## Tabulated density of states near the Fermi level and mean nearest-neighbour distance of crystals that contain aluminium

The following table contains calculated values of the density of states near the Fermi level and mean nearest-neighbour distance for 12 crystals that contain aluminium. The calculations were performed in GPAW with MS2.

```
crystal,structure,DOS within 0.2 eV of the Fermi level (states/eV per atom),mean nearest-neighbour distance (Å)
TiAl2W,Cmmm,0.54,2.74
LiAl,Fd-3m,0.10,2.74
AlAs,NiAs type,0.15,2.62
Zr3Al3Cu2Pd,P-62m,0.48,2.61
Zr3Al3Cu2Rh,P-62m,0.76,2.60
AlRu,CsCl type,0.80,2.59
LiAl2,fluorite,0.35,2.57
Zr3Al3NiCu2,P-62m,0.52,2.57
Al2NiRu,Heusler,0.38,2.53
Al4Ni,C2/m,0.35,2.51
AlCoAg,I4mm,0.44,2.50
AlNi,CsCl type,0.42,2.48
```

The highest density of states near the Fermi level in the table belongs to AlRu (0.80 states/eV per atom). The lowest belongs to LiAl (0.10 states/eV per atom). The density of states near the Fermi level and the mean nearest-neighbour distance of these crystals do not appear to be related in any clear way. The 3 crystals that contain copper have a mean density of states near the Fermi level of 0.59 states/eV per atom, compared with 0.39 states/eV per atom for the remaining crystals.